Below are 14 films that contain gallium with their electron affinity, minimum direct gap and ionisation energy, all computed at the LDA level using GPAW. Geometries were relaxed with r2SCAN before the runs reported here.

```
crystal            crystal structure    film  electron affinity (eV)  minimum direct gap (eV)  ionisation energy (eV)
AlGa4As5(010)                     Cm   4.0 Å                   3.728                     1.83                    5.42
MgScGa(110)             half-Heusler   9.0 Å                   3.887                     0.17                    4.04
LiGaO2(010)                   Pna2_1   9.6 Å                   3.983                     2.81                    6.79
GaAs(001)                       Pa-3   7.1 Å                   4.064                     1.52                    5.38
GaAlAs2(11-20)                  P3m1  12.0 Å                   4.112                     1.34                    5.30
AgGaS2(110)                    I-42d   4.1 Å                   4.117                     2.62                    6.52
GaAlN2(11-20)                   P3m1   4.7 Å                   4.150                     1.57                    5.72
AlGa2Sb2As(11-20)               P3m1   8.5 Å                   4.220                     0.89                    5.00
Ga2O3(0001)                     R-3c  11.2 Å                   4.228                     2.83                    7.01
Al2GaSb3(11-20)                 P3m1   8.7 Å                   4.252                     1.15                    4.98
GaSb(110)                zinc blende  13.0 Å                   4.343                     0.56                    4.70
AlGa2SbAs2(11-20)               P3m1  10.3 Å                   4.452                     0.96                    5.08
AlGa2P3(100)                      C2  11.6 Å                   4.482                     1.15                    5.61
GaTlSe2(100)                  I4/mcm  11.9 Å                   5.333                     0.61                    5.95
```

On the whole, entries whose ionisation energy is higher also show a larger minimum direct gap. Compare GaTlSe2(100) and GaAlAs2(11-20): GaTlSe2(100) has the higher ionisation energy, 5.95 eV against 5.30 eV, yet its minimum direct gap of 0.61 eV is smaller than the 1.34 eV found for GaAlAs2(11-20). Of all entries, Ga2O3(0001) has the largest minimum direct gap, at 2.83 eV, and MgScGa(110) the smallest, at 0.17 eV.